Iodine-doped crystals: maximum gap near the Fermi level and substitution energy

Calculated values (PBEsol, Quantum ESPRESSO) of the maximum gap near the Fermi level and substitution energy are tabulated for 10 iodine-doped crystals.

| crystal | crystal structure | defect | max. gap near the Fermi level (eV) | substitution energy (eV) |
|---|---|---|---|---|
| MgCo2S4 | spinel | I-doped, cell of 28 atoms | 0.23 | 1.33 |
| Pb3SeS2 | I4/mmm | I-doped, cell of 30 atoms | 0.24 | 0.46 |
| Zn2TeSe | P2 | I-doped, cell of 24 atoms | 0.45 | 0.36 |
| Zn2Cd4Se3S3 | P3m1 | I-doped, cell of 36 atoms | 0.46 | 1.27 |
| Ca6As2Br3Cl3 | P-4m2 | I-doped, cell of 28 atoms | 1.49 | 1.06 |
| Mg4Te2SeS | Amm2 | I-doped, cell of 32 atoms | 1.74 | 1.88 |
| Be3CdSe3S | R3m | I-doped, cell of 32 atoms | 2.47 | 2.81 |
| Mg3Br4F2 | I4/mmm | I-doped, cell of 36 atoms | 3.04 | 0.71 |
| LiH2BrO | Cmcm | I-doped, cell of 40 atoms | 4.02 | 0.66 |
| AlH6ClO4 | C2/c | I-doped, cell of 48 atoms | 4.79 | 1.08 |

Of all entries, the maximum gap near the Fermi level is largest for I-doped AlH6ClO4, at 4.79 eV, and smallest for I-doped MgCo2S4, at 0.23 eV. Sorting by the substitution energy gives no clear ordering of the maximum gap near the Fermi level. Averaged over the 5 crystals that contain sulfur, the maximum gap near the Fermi level is 1.03 eV. Over the remaining crystals it is 2.76 eV. Neutral defects are assumed throughout. The energies are referred to exchange of atoms with the pure elements.